## Band gaps of crystals of space group P2/m that contain germanium

In the table below, 9 crystals of space group P2/m that contain germanium are listed together with their band gaps, which were calculated with rSCAN using VASP. Relaxation of the crystal structures had been carried out with PBEsol in advance. The values of the mean atomic mass follow directly from the chemical formula and are not calculated results.

```
crystal,band gap (eV),mean atomic mass (u)
Pt8Si3Ge,0.000,143.13
Ti4Si3Ge,0.000,43.54
HfGe2SnO8,2.041,47.54
HfGe3O8,2.184,43.70
HfGeSn2O8,2.186,51.38
Zr2HfGeO8,2.313,46.80
Zr2GeSnO8,2.347,41.81
Zr3GeO8,2.888,39.52
Si3GeO8,4.628,23.74
```

For most entries, a higher mean atomic mass is accompanied by a smaller band gap. HfGeSn2O8 and Ti4Si3Ge run against this tendency. Although HfGeSn2O8 has the higher mean atomic mass (51.38 u, compared with 43.54 u for Ti4Si3Ge), its band gap of 2.186 eV is larger than the 0.000 eV of Ti4Si3Ge. A similar mean atomic mass does not imply a similar band gap: Ti4Si3Ge and HfGe3O8, at 43.54 u and 43.70 u, have a band gap of 0.000 eV and 2.184 eV respectively.

No statement on whether all of these crystals can be made follows from calculations of this kind, and some of them exist only on paper.